### Crystals that contain arsenic: density and volume per atom

In this section we look at 19 crystals that contain arsenic, whose density and volume per atom were calculated with PBE+D3 in CP2K 2026.2 and are given in the table below. Unlike the other columns, the mean atomic mass is not calculated but simply read off from the formula.

| crystal | density (g/cm³) | volume per atom (Å³) | mean atomic mass (u) |
|---|---|---|---|
| Li2Ag2Sn2SbAs3 (Fmm2) | 5.612 | 24.07 | 81 |
| Cd3AsP (P-6m2) | 5.679 | 25.91 | 89 |
| AlInSbAs (Pmm2) | 4.809 | 29.22 | 85 |
| Ga2In2As3P (Pm) | 5.088 | 25.49 | 78 |
| CuAgAs2S2 (Pmn2_1) | 5.027 | 21.21 | 64 |
| Ga2In2SbAs2P (C2) | 5.193 | 26.84 | 84 |
| Mg2CdAs2 (P-4m2) | 4.713 | 21.91 | 62 |
| Al5GaAsPN4 (P3) | 3.661 | 13.86 | 31 |
| GaAs (zinc blende) | 5.110 | 23.50 | 72 |
| GaInAs2 (P-4m2) | 5.283 | 26.28 | 84 |
| AlGa2InBi2As2 (Pm) | 6.021 | 29.27 | 106 |
| AlGaIn2As3P (Pmm2) | 4.769 | 25.33 | 73 |
| Li4In2SbAs (P4/mmm) | 5.093 | 18.51 | 57 |
| BiAsPI (P3m1) | 6.635 | 27.64 | 110 |
| BaSrAs4O12 (P2/m) | 4.821 | 13.71 | 40 |
| AlIn3SbAs3 (R3m) | 5.106 | 29.19 | 90 |
| BAsO4 (I-4) | 3.570 | 11.61 | 25 |
| K4CdAs2 (R-3m) | 2.557 | 38.84 | 60 |
| ZnSiAsP (P3m1) | 4.022 | 20.57 | 50 |

The density is highest for BiAsPI, where it reaches 6.635 g/cm³, and lowest for K4CdAs2, where it comes to 2.557 g/cm³. The table suggests that the density generally follows the mean atomic mass: crystals whose mean atomic mass is higher mostly have a density that is higher too. AlInSbAs is one case that doesn't fit. Its mean atomic mass of 85 u is higher than the 72 u of GaAs. Its density of 4.809 g/cm³ is lower than the 5.110 g/cm³ of GaAs. One might expect AlInSbAs, with its heavier atoms, to be denser than GaAs. It is less dense because its volume per atom is 29.22 Å³, compared with 23.50 Å³ for GaAs, and density is the mean atomic mass divided by this volume.